Survey of density, band gap and lattice parameter a across crystals of space group R-3c that contain oxygen

Listed below are the density, band gap and lattice parameter a of 9 crystals of space group R-3c that contain oxygen, as obtained from calculations at the AM05 level with SIESTA. The mean atomic mass given in the table is not a calculated quantity. It follows directly from the chemical formula.

```
crystal	density (g/cm³)	band gap (eV)	a (Å)	mean atomic mass (u)
AlBO3	3.57	5.71	4.49	17.2
Al2O3	3.92	5.93	4.79	20.4
Ga2O3	6.28	2.42	5.05	37.5
Ti2O3	4.66	0.00	5.05	28.7
YAlO3	5.37	5.02	5.27	32.8
Sc2O3	3.95	4.17	5.33	27.6
LaVO3	6.75	0.00	5.53	47.6
In2O3	7.04	0.88	5.57	55.5
CaNbO3	4.88	0.00	5.61	36.2
```

With a lattice parameter a of 5.61 Å, CaNbO3 stands at the top of the set. AlBO3 stands at the bottom, with 4.49 Å. For most pairs of crystals in the table, the one with the higher mean atomic mass also has the larger lattice parameter a. An exception is Ga2O3. Its mean atomic mass (37.5 u) is higher than that of Sc2O3 (27.6 u), yet its lattice parameter a, 5.05 Å, is smaller than the 5.33 Å of Sc2O3. Of the crystals in the table, 3 contain aluminium. Their lattice parameter a averages 4.85 Å, against 5.36 Å for the others. In the sequence Al2O3 4.79 Å, Ga2O3 5.05 Å, In2O3 5.57 Å, only one element changes, descending one group of the periodic table, and each step raises the lattice parameter a.